For each of 10 silver-doped crystals that contain oxygen, the file records the change in volume per atom, gap between filled and empty levels and maximum atomic spin moment as calculated with r2SCAN using the unnamed plane-wave code.

```
crystal   crystal structure                      defect  change in volume (%)  gap between filled and empty levels (eV)  max. spin moment of an atom (μB)
SiO2                   Ibam  Ag-doped, cell of 54 atoms                  1.34                                       0.4                             0.170
Si2GeO6                  C2  Ag-doped, cell of 36 atoms                  1.54                                       0.7                             0.293
MgZnO2               Pmn2_1  Ag-doped, cell of 32 atoms                  2.00                                       0.1                             0.319
SnO2                   Pbcn  Ag-doped, cell of 24 atoms                 -0.03                                       0.3                             0.346
Mg2Zn3O5               R-3m  Ag-doped, cell of 40 atoms                  1.84                                       0.0                             0.371
Cd2SnO4                Pbam  Ag-doped, cell of 28 atoms                  0.10                                       0.5                             0.421
Mg2GeO4              spinel  Ag-doped, cell of 56 atoms                  1.51                                       0.0                             0.443
MgMoO4                 C2/m  Ag-doped, cell of 24 atoms                  3.76                                       0.5                             0.492
BaCu3O4                Cmmm  Ag-doped, cell of 32 atoms                  1.31                                       0.2                             0.575
MnNiHO3              Cmc2_1  Ag-doped, cell of 24 atoms                  2.10                                       0.3                             3.362
```

There is no discernible trend connecting change in volume per atom with maximum atomic spin moment in this set. The values of maximum atomic spin moment span from 0.170 μB (Ag-doped SiO2) up to 3.362 μB (Ag-doped MnNiHO3).